### Crystals that contain arsenic: computed formation energy and density

Calculations with PBEsol+D3, carried out in SIESTA, give the formation energy and density of the 14 crystals that contain arsenic listed below.

| crystal | structure | formation energy (eV/atom) | density (g/cm³) |
|---|---|---|---|
| In2SbAs | P3m1 | −0.1151 | 5.66 |
| GaIn6As7 | R3m | −0.2179 | 5.55 |
| In3AsP2 | C222_1 | −0.2026 | 5.07 |
| Ga6SbAs2P3 | Cm | −0.3010 | 4.87 |
| In6SbAs2P3 | Cm | −0.1540 | 5.29 |
| LiAsBr4 | C2/m | −1.1728 | 4.43 |
| Ga3AlAs4 | Cm | −0.3493 | 4.87 |
| In3AsP2 | C222 | −0.2014 | 5.07 |
| AlIn4SbAs4 | I-4 | −0.2232 | 5.37 |
| Ga3AsP2 | Cc | −0.3753 | 4.57 |
| B4Sb3As | I-42m | 0.2676 | 5.95 |
| Ga3AsP2 | Imm2 | −0.3733 | 4.57 |
| BaLi2MgAs2O8 | P-3 | −2.1423 | 4.51 |
| AsPTe3 | P2/m | 0.0579 | 6.22 |

Where the formation energy is higher, the density is mostly higher too. For In3AsP2 (C222) and AlIn4SbAs4 the tendency does not hold. With −0.2014 eV/atom, the formation energy of In3AsP2 (C222) is higher than the −0.2232 eV/atom of AlIn4SbAs4, yet its density, 5.07 g/cm³, is lower than 5.37 g/cm³. Of all the entries, AsPTe3 reaches the highest density and LiAsBr4 the lowest density, at 6.22 g/cm³ and 4.43 g/cm³ respectively.